Here are 15 films that contain calcium, each with its surface energy, minimum direct gap and ionisation energy. None of these numbers is measured. They come from PBE calculations that I ran in VASP 6.6.1.

<table>
<tr><th>crystal</th><th>crystal structure</th><th>film</th><th>surface energy (J/m²)</th><th>minimum direct gap (eV)</th><th>ionisation energy (eV)</th></tr>
<tr><td>CaC2(001)</td><td>Cmcm</td><td>9.5 Å</td><td>0.909</td><td>0.79</td><td>2.18</td></tr>
<tr><td>SrCaSi(100)</td><td>Pnma</td><td>8.1 Å</td><td>0.638</td><td>0.18</td><td>2.21</td></tr>
<tr><td>Ca4TeCI2(010)</td><td>C2/m</td><td>10.4 Å</td><td>0.429</td><td>0.58</td><td>2.89</td></tr>
<tr><td>CaZrPN(11-20)</td><td>R3m</td><td>7.1 Å</td><td>0.888</td><td>1.04</td><td>3.80</td></tr>
<tr><td>SrCaCu2Sb2(11-20)</td><td>P-3m1</td><td>4.5 Å</td><td>0.726</td><td>0.99</td><td>3.96</td></tr>
<tr><td>CaAl2GaAs(11-20)</td><td>P3m1</td><td>4.2 Å</td><td>0.640</td><td>0.75</td><td>4.21</td></tr>
<tr><td>CaZn2As2(11-20)</td><td>P-3m1</td><td>6.3 Å</td><td>0.639</td><td>0.60</td><td>4.22</td></tr>
<tr><td>CaMg2Sn2S5(100)</td><td>I4/mmm</td><td>8.0 Å</td><td>0.333</td><td>1.48</td><td>4.68</td></tr>
<tr><td>CaCd2As2(11-20)</td><td>P-3m1</td><td>4.5 Å</td><td>0.538</td><td>1.06</td><td>4.71</td></tr>
<tr><td>SrCaTeS(11-20)</td><td>R3m</td><td>4.4 Å</td><td>0.485</td><td>2.44</td><td>4.76</td></tr>
<tr><td>SrCaH4(100)</td><td>Pmn2_1</td><td>3.7 Å</td><td>0.475</td><td>3.39</td><td>5.09</td></tr>
<tr><td>Ca2Zn2SeS3(11-20)</td><td>P3m1</td><td>8.3 Å</td><td>0.293</td><td>2.37</td><td>5.16</td></tr>
<tr><td>CaSeO3(110)</td><td>Pnma</td><td>5.2 Å</td><td>0.277</td><td>4.64</td><td>6.35</td></tr>
<tr><td>NaCaLaI6(11-20)</td><td>P312</td><td>11.9 Å</td><td>0.151</td><td>2.52</td><td>6.39</td></tr>
<tr><td>CaF2(111)</td><td>fluorite</td><td>9.6 Å</td><td>0.370</td><td>6.80</td><td>8.04</td></tr>
</table>

CaC2(001) has the highest surface energy here (0.909 J/m²), while NaCaLaI6(11-20) sits at the other end with 0.151 J/m². Crystals with a higher ionisation energy mostly turn out to have a lower surface energy. The rule does not hold for CaZn2As2(11-20) compared with Ca4TeCI2(010). Its ionisation energy is higher (4.22 eV versus 2.89 eV), but its surface energy is higher (0.639 J/m² versus 0.429 J/m²).